Densities of states near the Fermi level of crystals that contain copper

The densities of states near the Fermi level shown here were calculated for 11 crystals that contain copper with PySCF 2.15.1 at the LDA level. The crystal structures had been relaxed with PBEsol before these calculations. Mean atomic masses are taken from the formulas, not from the calculations.

```
crystal	structure	mean atomic mass (u)	DOS within 0.2 eV of the Fermi level (states/eV per atom)
CuIr	WC type	127.88	1.11
ZrCu2Bi2	P-3m1	127.26	0.41
EuCuSb	P6_3/mmc	112.42	0.14
CuAg2Sn	Pmn2_1	99.50	0.25
MnCoCuPt	Pmmm	93.12	1.08
ZrCu2Sb2	P-3m1	92.37	0.37
CuSn	NiAs type	91.13	0.46
CuRu	WC type	82.31	1.22
TlCuO2	P6_3/mmc	74.98	0.63
ZnCu	NiAs type	64.46	0.30
CoCu	WC type	61.24	1.06
```

The density of states near the Fermi level ranges from 0.14 states/eV per atom for EuCuSb to 1.22 states/eV per atom for CuRu. The table shows no clear relation between density of states near the Fermi level and mean atomic mass.